The following table gives the calculated formation energy, net spin moment per atom and volume per atom for each of 20 crystals that contain carbon. All values were obtained with PBE in VASP.

```
crystal               formation energy (eV/atom)  net moment per atom (μB)  volume per atom (Å³)
CoBPC12 (Ima2)                              0.88                      0.00                   7.5
Co5SiC2 (I4/mcm)                            0.17                      0.05                   9.2
Co23B3C3 (R3m)                             -0.02                      0.96                   9.6
Al3Co4C2 (P4/mmm)                          -0.01                      0.11                  10.1
InFe22C6 (Fm-3m)                            0.10                      1.55                  10.1
MnW2C2 (P4/mbm)                             0.34                      0.35                  10.4
HfCrWC3 (P3m1)                             -0.25                      0.32                  10.6
Mn11W6C5 (C2/m)                            -0.07                      0.09                  10.8
TiNbCN (P3m1)                              -0.75                      0.05                  10.9
V3Cr6Co3C2 (Imm2)                          -0.01                      0.00                  10.9
Fe3Os2C (P4_12_12)                          0.24                      0.00                  11.5
Lu2Mn17C3 (R-3m)                           -0.11                      0.18                  11.8
Fe3W3C (Fd-3m)                             -0.03                      0.08                  12.1
Ni3Cu2Pd5C2 (F-43m)                         0.28                      0.14                  12.1
GaNi5Hg2C2 (P4/mbm)                         0.35                      0.00                  12.3
Co4Ni2Mo6C (Fd-3m)                         -0.06                      0.00                  12.3
LaCo4C (P6/mmm)                            -0.08                      0.46                  12.7
Ta3MnRu4C2 (P4/mbm)                        -0.16                      0.00                  12.9
FePt6C3 (Cm)                                0.48                      0.23                  13.3
Mn6Sn3PbC (P6_3/mmc)                        0.05                      1.10                  16.1
```

Among these crystals, Mn6Sn3PbC has the largest volume per atom and CoBPC12 the smallest. In this table, the volume per atom and the formation energy show no clear relation to each other. The crystals Mn11W6C5 and TiNbCN have nearly the same volume per atom (10.8 Å³ and 10.9 Å³) but clearly different formation energies (-0.07 eV/atom and -0.75 eV/atom).